Bulk modulus and elastic constant C33 of crystals that contain titanium

The data cover 9 crystals that contain titanium. For each one the table gives the bulk modulus and elastic constant C33. We calculated them with PET-MAD-S 1.6, using UPET 0.3.1.

| crystal | bulk modulus (GPa) | C33 (GPa) |
|---|---|---|
| ZrHfTi2N4 (I-4m2) | 234.76 | 521.67 |
| TiAl4Cu (I4/mmm) | 75.08 | 151.68 |
| TiNb4C2N3 (R-3m) | 258.14 | 376.16 |
| HfTi2MoN4 (P3m1) | 247.22 | 556.51 |
| TiWN (P3m1) | 270.47 | 395.60 |
| TiGaAgRu (I-4m2) | 162.34 | 210.86 |
| Rb4TiPtF12 (P-3m1) | 30.91 | 41.04 |
| Na2TiCrO6 (P4/mmm) | 177.53 | 346.13 |
| TiSn2N4 (I-42d) | 141.38 | 196.33 |

The highest bulk modulus belongs to TiWN (270.47 GPa). The lowest bulk modulus belongs to Rb4TiPtF12 (30.91 GPa). In most cases, the bulk modulus is higher where the elastic constant C33 is higher. This is a tendency, not a rule. ZrHfTi2N4 is an exception. Its elastic constant C33 is higher than that of TiNb4C2N3 (521.67 GPa against 376.16 GPa). Yet its bulk modulus is lower: 234.76 GPa against 258.14 GPa. This also happens for HfTi2MoN4 and TiWN. HfTi2MoN4 has a higher elastic constant C33 than TiWN (556.51 GPa vs. 395.60 GPa). Its bulk modulus is still lower than that of TiWN (247.22 GPa vs. 270.47 GPa). 5 crystals in the table contain nitrogen. Their mean bulk modulus is 230.39 GPa, against 111.47 GPa for the rest.